### Calculated distance to the site's neighbours and substitution energy of hafnium-doped crystals

We consider 11 hafnium-doped crystals. Their distance to the site's neighbours and substitution energy were calculated at the PET-MAD-S 1.6 level with UPET 0.3.1 and are listed in the table.

```
crystal,crystal structure,defect,mean distance to neighbours (Å),substitution energy (eV)
Ti8C5,R-3m,"Hf-doped, cell of 26 atoms",2.2093,0.28
TiAl2,Cmmm,"Hf-doped, cell of 36 atoms",2.8638,0.17
Ti2Pd,I4/mmm,"Hf-doped, cell of 27 atoms",2.9808,0.08
Ti,Cmmm,"Hf-doped, +3% biaxial strain in the (10-10) plane, cell of 36 atoms",3.0451,0.02
ScOs2,P6_3/mmc,"Hf-doped, cell of 36 atoms",3.0708,0.01
Zr2Ti3N5,R-3m,"Hf-doped, cell of 40 atoms",2.2324,-0.04
TiTaNb2C2,P3m1,"Hf-doped, cell of 24 atoms",2.2577,-0.06
WSiGe,I4mm,"Hf-doped, cell of 27 atoms",2.7100,-0.27
MgZn2,cubic Laves,"Hf-doped, cell of 24 atoms",3.0105,-0.33
Y2Sc3N5,C2/m,"Hf-doped, cell of 30 atoms",2.2527,-0.39
Ta3NbC4,Pm-3m,"Hf-doped, cell of 32 atoms",2.2474,-0.91
```

The data give no clear sign that the distance to the site's neighbours depends on the substitution energy. The distance to the site's neighbours ranges from 2.2093 Å for Hf-doped Ti8C5 to 3.0708 Å for Hf-doped ScOs2.

All defects considered here are neutral. Their energies refer to atoms exchanged with the pure elements.